### Calculated maximum atomic spin moments for crystals of space group P-62m

We calculated the maximum atomic spin moments of 13 crystals of space group P-62m with PBE, using SIESTA, and collected the results in the table below. Structural relaxation had been performed beforehand with PBEsol. Values of the mean atomic mass were taken from the formula of each crystal rather than from the calculations.

| crystal | max. spin moment of an atom (μB) | mean atomic mass (u) |
|---|---|---|
| Ta3Co3SiGe2 | 0.4 | 99.2 |
| ScFeGe | 2.0 | 57.8 |
| Co2Rh3Ru7 | 0.7 | 94.5 |
| CsCrF4 | 2.7 | 43.5 |
| MnAuP | 3.6 | 94.3 |
| MgFeGe | 2.1 | 50.9 |
| CoMoB | 0.2 | 55.2 |
| MnAgP | 3.8 | 64.6 |
| LaFeGe | 2.7 | 89.1 |
| Nb3Co3SiGe2 | 0.5 | 69.9 |
| MnCuP | 2.0 | 49.8 |
| CsVF4 | 1.8 | 43.3 |
| CrGaP | 0.8 | 50.9 |

The extremes of the maximum atomic spin moment were 3.8 μB for MnAgP and 0.2 μB for CoMoB. The mean atomic mass and the maximum atomic spin moment did not follow each other in any evident way.

The mean maximum atomic spin moment was 0.5 μB among the 4 crystals that contain cobalt and 2.4 μB among the others. In the series MnCuP 2.0 μB, MnAgP 3.8 μB, MnAuP 3.6 μB, where only one element changed down its group, the maximum atomic spin moment rose at some steps and fell at others. Despite a similar mean atomic mass, 94.5 u for Co2Rh3Ru7 and 94.3 u for MnAuP, their maximum atomic spin moment differed markedly, at 0.7 μB and 3.6 μB.